**A comparison of crystals that contain germanium by minimum optical phonon frequency, volume per atom and maximum zone-centre phonon frequency without LO shift**

I used UPET 0.3.1 with PET-MAD-S 1.6 to calculate the minimum optical phonon frequency, volume per atom and maximum zone-centre phonon frequency without LO shift for 16 crystals that contain germanium. The table gives the values I obtained.

| crystal | structure | min. optical phonon at Γ (cm⁻¹) | volume per atom (Å³) | max. phonon at Γ, no LO shift (cm⁻¹) |
|---|---|---|---|---|
| GeBi2Te4 | I-4m2 | -103 | 33.7 | 111.0 |
| In2Ge | antifluorite | 98 | 26.5 | 118.6 |
| ZnTlGe | P6_3mc | 14 | 25.4 | 224.8 |
| SrTiZn6Ge3 | P-6 | 46 | 17.4 | 230.6 |
| Ge5Pb | I-4m2 | 45 | 26.0 | 264.5 |
| Hg2GeSnBi3P | P1 | 17 | 32.8 | 314.5 |
| SiGe2Sn | Pmm2 | 77 | 25.1 | 358.4 |
| Zr3Si5Ge8 | Pmm2 | -64 | 23.8 | 382.6 |
| HfW3Si6Ge2 | Cm | 100 | 14.3 | 389.5 |
| NbW3Si6Ge2 | Cm | 111 | 14.0 | 406.1 |
| W2Si3Ge | Cm | 133 | 13.8 | 423.2 |
| SiGe | Pmna | 81 | 21.4 | 486.3 |
| Si4Ge4PbC | Cm | 53 | 20.2 | 710.3 |
| HfGe5N8 | R-3m | 98 | 10.5 | 876.5 |
| ZnGeN2 | Ima2 | -185 | 13.4 | 888.3 |
| Si3GeO8 | Cmmm | 218 | 8.2 | 912.7 |

Crystals with a higher maximum zone-centre phonon frequency without LO shift mostly have a smaller volume per atom, though this is a tendency and not a strict rule. For Hg2GeSnBi3P and ZnTlGe, the relation is reversed. The maximum zone-centre phonon frequency without LO shift of Hg2GeSnBi3P is higher (314.5 cm⁻¹ against 224.8 cm⁻¹), but its volume per atom is larger (32.8 Å³ against 25.4 Å³).

I have listed imaginary phonon frequencies as negative numbers in the table. Wherever one appears, the structure is not stable in this form. Calculations like these do not show whether all of these crystals can actually be made, and some of them exist only on paper.